In the table, calculated values of the volume per atom and band gap on the k-point mesh are given for 21 crystals that contain fluorine. The calculations were performed with VASP 6.6.1 at the PBE+U level. Zero stands for any gap under 0.1 eV. The column for the mean atomic mass is given by the formula and does not depend on the calculations.

| crystal | volume per atom (Å³) | gap on the k-point mesh (eV) | mean atomic mass (u) |
|---|---|---|---|
| Ba2Sr2Co3F14 (P-62m) | 15.05 | 2.9 | 42.51 |
| Co3TeF12 (I4/mmm) | 15.99 | 0.8 | 33.27 |
| BaTi2FeF11 (I4/m) | 12.42 | 0.0 | 33.19 |
| RbCrAgF6 (Imma) | 16.67 | 0.0 | 39.92 |
| Rb2NaFe2F7 (I4/mmm) | 16.28 | 3.0 | 36.55 |
| CsNa3V2F12 (P-4m2) | 16.03 | 2.1 | 29.54 |
| Cs3RbV2F12 (P-4m2) | 20.99 | 2.1 | 45.23 |
| Cs2CrNi3F12 (R-3m) | 15.59 | 0.0 | 40.10 |
| Cs2CoF4 (I4/mmm) | 19.84 | 3.4 | 57.25 |
| Cs3Mn2O2F7 (C2/c) | 19.58 | 1.1 | 48.11 |
| NiAgRhF6 (P4_2nm) | 13.63 | 1.1 | 42.61 |
| KFe2F6 (C2/c) | 16.17 | 1.7 | 29.42 |
| Li4VF8 (P2) | 11.90 | 2.1 | 17.75 |
| Co5B3O9F (Cm) | 10.20 | 2.7 | 27.23 |
| K3VF6 (I4/mmm) | 18.04 | 2.5 | 28.22 |
| Ba3SrMn4F16 (Cm) | 16.37 | 3.5 | 42.64 |
| SrNiCuF6 (P-31c) | 14.45 | 0.0 | 35.98 |
| NaZrNiF7 (Cmcm) | 14.18 | 5.1 | 30.59 |
| MnIr2F12 (I-42d) | 16.43 | 0.0 | 44.49 |
| VMnAgF6 (C2) | 14.84 | 2.1 | 36.42 |
| NaV6O15F (Amm2) | 11.50 | 0.5 | 25.55 |

For the crystals listed, the band gap on the k-point mesh does not follow the volume per atom in any evident way. A pair with closely matching volumes per atom is formed by RbCrAgF6 (16.67 Å³) and Ba3SrMn4F16 (16.37 Å³). Their band gaps on the k-point mesh are nevertheless clearly apart, at 0.0 eV and 3.5 eV.

Calculations of this kind do not establish that every crystal listed can be made. Some of them exist only on paper.